Worked example: gap between filled and empty levels and maximum atomic spin moment for carbon-doped crystals that contain nitrogen

Each row of the table is one of 10 carbon-doped crystals that contain nitrogen. The columns give gap between filled and empty levels and maximum atomic spin moment, calculated with PBE and the program CP2K 2026.2. The crystal structures were relaxed beforehand with PBEsol.

| crystal | crystal structure | defect | gap between filled and empty levels (eV) | max. spin moment of an atom (μB) |
|---|---|---|---|---|
| Zr3Si3N8 | R3 | C-doped, cell of 28 atoms | 1.0 | 0.76 |
| GaAl3N4 | P-43m | C-doped, cell of 32 atoms | 0.0 | 0.47 |
| Si3N4 | I-43d | C-doped, cell of 28 atoms | 1.1 | 0.70 |
| YScAl4N6 | Cm | C-doped, cell of 36 atoms | 0.6 | 0.67 |
| Sc2Al3InN6 | P31m | C-doped, cell of 36 atoms | 0.2 | 0.53 |
| Si3Ge3N8 | P-6 | C-doped, cell of 28 atoms | 0.6 | 0.77 |
| Si2GeN4 | Pm | C-doped, cell of 28 atoms | 0.8 | 0.87 |
| AlN | zinc blende | C-doped, cell of 32 atoms | 0.0 | 0.49 |
| Ge3N4 | P31c | C-doped, cell of 28 atoms | 0.9 | 0.92 |
| AlBN2 | P-4m2 | C-doped, cell of 32 atoms | 0.7 | 0.62 |

The maximum atomic spin moment ranges from 0.47 μB for C-doped GaAl3N4 to 0.92 μB for C-doped Ge3N4. So C-doped Ge3N4 has the largest value, and C-doped GaAl3N4 has the smallest. There is a general trend between the maximum atomic spin moment and the gap between filled and empty levels. It is not strict, but a larger maximum atomic spin moment mostly means a larger gap between filled and empty levels. An exception to the trend: C-doped Si2GeN4 has a larger maximum atomic spin moment than C-doped Si3N4 (0.87 μB against 0.70 μB), but a smaller gap between filled and empty levels (0.8 eV against 1.1 eV). Of the crystals in the table, 5 contain aluminium. Their average maximum atomic spin moment is 0.56 μB. For the remaining crystals the average is 0.80 μB.